For 11 crystals of space group P-4m2, the volume per atom and elastic constant C13 were calculated with LDA in GPAW 26.7.0 and are given in the table.

```json
[
  {"crystal": "GaAlP2", "volume per atom (Å³)": 20.09, "C13 (GPa)": 68.22},
  {"crystal": "ZnCdSe2", "volume per atom (Å³)": 24.10, "C13 (GPa)": 56.27},
  {"crystal": "Ga2AsP", "volume per atom (Å³)": 21.16, "C13 (GPa)": 61.37},
  {"crystal": "Si5Sn3", "volume per atom (Å³)": 24.46, "C13 (GPa)": 50.35},
  {"crystal": "Al2AsP", "volume per atom (Å³)": 21.20, "C13 (GPa)": 62.86},
  {"crystal": "HgCdTe2", "volume per atom (Å³)": 32.91, "C13 (GPa)": 41.10},
  {"crystal": "InAlSb2", "volume per atom (Å³)": 30.61, "C13 (GPa)": 40.64},
  {"crystal": "MgZnO2", "volume per atom (Å³)": 11.36, "C13 (GPa)": 130.36},
  {"crystal": "ZnCdO2", "volume per atom (Å³)": 13.15, "C13 (GPa)": 132.53},
  {"crystal": "HgCdSe2", "volume per atom (Å³)": 27.50, "C13 (GPa)": 52.30},
  {"crystal": "NbSiC2", "volume per atom (Å³)": 11.97, "C13 (GPa)": 157.83}
]
```

Where the volume per atom is larger, the elastic constant C13 is usually lower. This does not hold for Al2AsP and Ga2AsP. The volume per atom of Al2AsP is larger, 21.20 Å³ against 21.16 Å³, while its elastic constant C13 is higher, 62.86 GPa against 61.37 GPa. Averaged over the 3 crystals that contain zinc, the elastic constant C13 is 106.39 GPa. Over the other crystals it is 66.83 GPa.